A survey of Poisson's ratio and minimum optical phonon frequency in crystals that contain mercury

The table below lists the calculated Poisson's ratio and minimum optical phonon frequency of 15 crystals that contain mercury. All values were obtained with PET-OMAD-S in UPET.

| crystal | structure | Poisson's ratio | min. optical phonon at Γ (cm⁻¹) |
|---|---|---|---|
| Ba2HgH6 | I4/mmm | 0.243 | -197 |
| K2HgO2 | I4/mmm | 0.294 | 83 |
| Sr3Ca3Au2Hg2 | Amm2 | 0.314 | 42 |
| NaSc2HgTe4 | P4/mmm | 0.320 | -36 |
| Li2HgI4 | P-42m | 0.324 | 30 |
| Zn5Hg3S8 | Pm | 0.339 | 20 |
| ZnCd2HgTe4 | P-4m2 | 0.340 | 23 |
| MgZn3Hg2S6 | Cm | 0.351 | 21 |
| Zn2Cd3HgSe6 | Cm | 0.356 | 22 |
| Cd4HgTe3Se2 | Imm2 | 0.358 | 21 |
| ZnHg3Se4 | P3m1 | 0.364 | 17 |
| GaAgHg2S4 | Pmn2_1 | 0.369 | 22 |
| MgHgS2 | P6_3mc | 0.378 | 22 |
| CdHgSeS | P3m1 | 0.380 | 26 |
| Hf2Hg | I4/mmm | 0.392 | 83 |

Of all the entries, Hf2Hg shows the highest Poisson's ratio and Ba2HgH6 the lowest: 0.392 against 0.243. The minimum optical phonon frequency does not appear to follow the Poisson's ratio in any recognisable way here. The phonon frequencies in the table follow the usual convention, in which an imaginary frequency is written as a negative number. Any such value signals that the structure cannot remain stable in this form.